## Computed values for films that contain indium: ionisation energy, electron affinity and minimum direct gap

Calculations with revPBE+D3(BJ) in SIESTA gave the ionisation energy, electron affinity and minimum direct gap of 6 films that contain indium. The table below shows the results. All structures were first relaxed with PBE. The values were then calculated on these structures.

| crystal | crystal structure | film | ionisation energy (eV) | electron affinity (eV) | minimum direct gap (eV) |
|---|---|---|---|---|---|
| In2SbP(11-20) | P3m1 | 4.4 Å | 5.02 | 3.276 | 1.75 |
| Ga2In3Sb4As(11-20) | R3m | 4.5 Å | 4.70 | 3.458 | 1.52 |
| InHO2(100) | Pmn2_1 | 11.7 Å | 6.06 | 4.564 | 1.51 |
| Al2In3Sb3As2(11-20) | R3m | 8.9 Å | 4.65 | 3.590 | 1.14 |
| InCuSeS(010) | Cc | 8.1 Å | 4.88 | 4.046 | 0.84 |
| InN(10-10) | wurtzite | 9.3 Å | 4.93 | 4.437 | 0.49 |

The electron affinity of InHO2(100) is 4.564 eV. This is the largest value in the table. The electron affinity of In2SbP(11-20) is the smallest, at 3.276 eV. Crystals with a larger minimum direct gap mostly have a smaller electron affinity. The tendency does not hold for InHO2(100) and InCuSeS(010). The minimum direct gap of InHO2(100) is larger: 1.51 eV against 0.84 eV. But its electron affinity is larger: 4.564 eV against 4.046 eV. The table holds 3 crystals that contain antimony. The mean electron affinity is 3.441 eV for these and 4.349 eV for the rest.